**Entropy at 298 K, Grüneisen parameter, mean nearest-neighbour distance and minimum direct gap of crystals of space group P3m1 that contain phosphorus**

Below are 10 crystals of space group P3m1 that contain phosphorus with their entropy at 298 K, Grüneisen parameter, mean nearest-neighbour distance and minimum direct gap. All values were calculated with PBEsol using VASP.

\begin{tabular}{lrrrr}
\hline
crystal & entropy at 298 K (J/(K·mol of atoms)) & Grüneisen parameter at 300 K & mean nearest-neighbour distance (Å) & minimum direct gap (eV) \\
\hline
In3AsP2 & 35 & 0.57 & 2.559 & 0.150 \\
AlGaSbP & 30 & 0.53 & 2.439 & 0.224 \\
Al2InSbP2 & 30 & 0.22 & 2.431 & 0.476 \\
Al3Sb2P & 30 & 0.44 & 2.516 & 0.270 \\
Ga3AsP2 & 29 & 0.69 & 2.368 & 1.187 \\
Al4AsP3 & 23 & 0.42 & 2.383 & 1.935 \\
Ga2BP3 & 22 & 0.74 & 2.156 & 0.880 \\
GaBP2 & 19 & 0.67 & 2.074 & 0.999 \\
AlB2SbP2 & 18 & 0.65 & 2.120 & 0.530 \\
GaBPN & 14 & 0.80 & 1.773 & 0.439 \\
\hline
\end{tabular}

On the whole, the mean nearest-neighbour distance falls as the Grüneisen parameter rises. Compare In3AsP2 with Al2InSbP2: the Grüneisen parameter is 0.57 against 0.22, so larger for In3AsP2, while the mean nearest-neighbour distance of In3AsP2 is larger, 2.559 Å against 2.431 Å. The 5 crystals that contain aluminium have a mean Grüneisen parameter of 0.45, against 0.69 for the others. Of all the entries, GaBPN has the largest Grüneisen parameter, at 0.80. The smallest Grüneisen parameter, 0.22, is found for Al2InSbP2.